The table below lists the density, Fermi velocity and density of states near the Fermi level of 10 crystals that contain iridium, all of which were calculated with LAK in VASP.

| crystal | density (g/cm³) | mean Fermi velocity (×10⁵ m/s) | DOS within 0.2 eV of the Fermi level (states/eV per atom) |
|---|---|---|---|
| Li2GaIr (F-43m) | 8.507 | 8.7 | 0.3 |
| Al2CuIr (P4/mmm) | 9.588 | 7.0 | 0.3 |
| In2Ir (P4/mmm) | 10.786 | 8.6 | 0.3 |
| IrRuSiGe (P4mm) | 11.803 | 5.5 | 0.4 |
| NiIrRu2 (P2/m) | 13.839 | 3.9 | 1.2 |
| CuIr (R-3m) | 15.594 | 3.6 | 1.2 |
| IrRu (R-3m) | 16.990 | 6.9 | 0.9 |
| IrRu (WC type) | 16.991 | 5.5 | 0.9 |
| IrW (CsCl type) | 19.944 | 4.8 | 1.5 |
| PtIr (R-3m) | 21.050 | 4.9 | 1.3 |

The highest Fermi velocity in the table belongs to Li2GaIr (8.7 ×10⁵ m/s), and the lowest to CuIr (3.6 ×10⁵ m/s). In most cases, the crystals whose density of states near the Fermi level is higher are those whose Fermi velocity is lower. Against this trend, IrW combines a higher density of states near the Fermi level than CuIr (1.5 states/eV per atom versus 1.2 states/eV per atom) with a Fermi velocity that is higher (4.8 ×10⁵ m/s versus 3.6 ×10⁵ m/s).